**Calculated estimated Vickers hardness, entropy at 298 K and isotopically pure lattice thermal conductivity at 300 K for crystals of space group P3m1**

Calculations with PBEsol in VASP give the estimated Vickers hardness, entropy at 298 K and isotopically pure lattice thermal conductivity at 300 K of the 12 crystals of space group P3m1 shown in the table.

```
crystal   estimated Vickers hardness (GPa)  entropy at 298 K (J/(K·mol of atoms))  lattice thermal conductivity at 300 K, single isotopes (W/(m K))
Al2GaSb3                              4.47                                   35.2                                                              32.4
Al2SbP                                5.13                                   27.9                                                              25.3
AlIn3P4                               5.14                                   29.8                                                              31.0
GaIn2P3                               5.52                                   30.6                                                              34.2
GaAlAs2                               6.04                                   30.7                                                              32.8
Al4AsP3                               6.41                                   23.1                                                              41.8
Al3AsP2                               6.58                                   23.5                                                              46.2
GaB2Sb3                               6.77                                   27.4                                                              29.3
Al2BP3                                8.30                                   18.8                                                              28.8
AlGaBP3                               9.08                                   20.2                                                              28.2
AlBP2                                10.78                                   16.9                                                              55.6
Ga2InN3                              12.03                                   18.9                                                              76.8
```

Reading down the entropy at 298 K column, the highest value is that of Al2GaSb3, 35.2 J/(K·mol of atoms), and the lowest value is that of AlBP2, 16.9 J/(K·mol of atoms). A higher entropy at 298 K mostly goes with a lower estimated Vickers hardness in this table. An exception: GaAlAs2 has a higher entropy at 298 K than Al2SbP (30.7 J/(K·mol of atoms) and 27.9 J/(K·mol of atoms)), but the estimated Vickers hardness of GaAlAs2, 6.04 GPa, is higher than that of Al2SbP, 5.13 GPa. The tendency fails for GaB2Sb3 and Al4AsP3 too. Although the entropy at 298 K of GaB2Sb3, 27.4 J/(K·mol of atoms), is higher than that of Al4AsP3, 23.1 J/(K·mol of atoms), the estimated Vickers hardness of GaB2Sb3, 6.77 GPa, is higher than that of Al4AsP3, 6.41 GPa. Of the crystals in the table, 4 contain boron. Their mean entropy at 298 K is 20.8 J/(K·mol of atoms), against 27.5 J/(K·mol of atoms) for the others. The entropy at 298 K hardly separates Al2BP3 (18.8 J/(K·mol of atoms)) from Ga2InN3 (18.9 J/(K·mol of atoms)). The estimated Vickers hardness does: 8.30 GPa against 12.03 GPa.